For 14 crystals that contain sodium, the table gives the minimum direct gaps as GLLB-SC calculations in GPAW 26.7.0 yield them. We take the geometries from an earlier relaxation with PBEsol. We derive the mean atomic mass from the formula rather than from the calculations.

| crystal | mean atomic mass (u) | minimum direct gap (eV) |
|---|---|---|
| NaBF4 (Cmcm) | 18.30 | 14.68 |
| NaSbO3 (R-3) | 38.55 | 5.78 |
| Na2S (P6_3/mmc) | 26.01 | 4.52 |
| NaNbO3 (P4/mbm) | 32.78 | 4.15 |
| Na2HfMoO6 (R3) | 41.64 | 3.70 |
| NaSbN2 (R-3m) | 43.19 | 3.54 |
| NaAgCl2 (P-3m1) | 50.44 | 3.46 |
| NaNbO2 (P6_3/mmc) | 36.97 | 2.53 |
| NaTlO2 (R-3m) | 64.84 | 2.21 |
| NaNbS2 (P6_3/mmc) | 45.00 | 1.89 |
| Na2NbVO6 (Fm-3m) | 28.58 | 1.87 |
| NaBiS2 (I4_1/amd) | 74.02 | 1.72 |
| NaNbSe2 (P6_3/mmc) | 68.46 | 1.65 |
| Ba3Na3BiP2 (P-6) | 83.54 | 1.63 |

On the whole, the mean atomic mass falls as the minimum direct gap rises: where the minimum direct gap is larger, the mean atomic mass is mostly lower. Compare NaSbN2 with Na2NbVO6: the minimum direct gap of NaSbN2, 3.54 eV, exceeds that of Na2NbVO6, 1.87 eV, yet the mean atomic mass of NaSbN2, 43.19 u, is higher than the 28.58 u of Na2NbVO6.